# A table of density and volume per atom for crystals that contain selenium

We calculated the density and volume per atom for 11 crystals that contain selenium and collected the results in the table below. The method was PBE+D4, and the program was CP2K. The column with the mean atomic mass was taken from the formulas, not from the calculations.

| crystal | structure | density (g/cm³) | mean atomic mass (u) | volume per atom (Å³) |
|---|---|---|---|---|
| CuSe3 | P4/mmm | 5.97 | 75 | 20.9 |
| SeS2 | C2 | 3.43 | 48 | 23.1 |
| Al4TeSeS2 | R3m | 3.27 | 47 | 24.0 |
| GaSe | R3m | 5.08 | 74 | 24.3 |
| AlAgSe2 | I-42d | 4.99 | 73 | 24.4 |
| InCdTeSe | P4/mmm | 6.86 | 108 | 26.3 |
| GaInSe2 | R3m | 5.30 | 86 | 26.8 |
| ZnIn2Se4 | I-42m | 5.37 | 87 | 27.0 |
| Ga3Tl3TeSe5 | Cm | 6.53 | 112 | 28.5 |
| In2TeSe | Cm | 5.56 | 109 | 32.6 |
| Cd5Te4Se | R3m | 5.67 | 115 | 33.7 |

Next we compared the volume per atom with the mean atomic mass. Crystals with a larger volume per atom mostly had a higher mean atomic mass as well, though not in every case. The trend did not hold for every pair. Al4TeSeS2 had the larger volume per atom (24.0 Å³ against 20.9 Å³), yet its mean atomic mass (47 u) was lower than that of CuSe3 (75 u). The volume per atom was largest for Cd5Te4Se at 33.7 Å³ and smallest for CuSe3 at 20.9 Å³.

It is worth keeping in mind that these calculations said nothing about whether every crystal here can be made. Some are known only on paper.